Crystals that contain sulfur and their calculated band gaps

The following table covers 10 crystals that contain sulfur. Their band gaps are not measured values but results of PBEsol calculations that I carried out with SIESTA. The structures used here had previously been relaxed with PBE. I obtained the mean atomic mass from the formula, not from the calculations.

```
crystal        structure  mean atomic mass (u)  band gap (eV)
Pb4TeSeS2            R3m                 137.4           0.53
MgBe2Pb2S5          C2/m                  61.7           0.36
TaVS5               I4mm                  56.0           0.00
Zr2As3PS12            Pm                  45.7           0.85
Zn4Cd4TeSe3S4         Pm                  75.2           0.46
Ba3ZnP2S          P4/mmm                  81.6           0.49
AlAuSeS              R3m                  83.7           0.00
VS                  Pnma                  41.5           0.00
In2Ni3S2            R-3m                  67.1           0.00
GaW4S8             F-43m                  81.7           0.00
```

A similar mean atomic mass need not mean a similar band gap. Ba3ZnP2S and GaW4S8 have mean atomic masses of 81.6 u and 81.7 u, but band gaps of 0.49 eV and 0.00 eV. Across this set, the mean atomic mass gives no reliable indication of the band gap.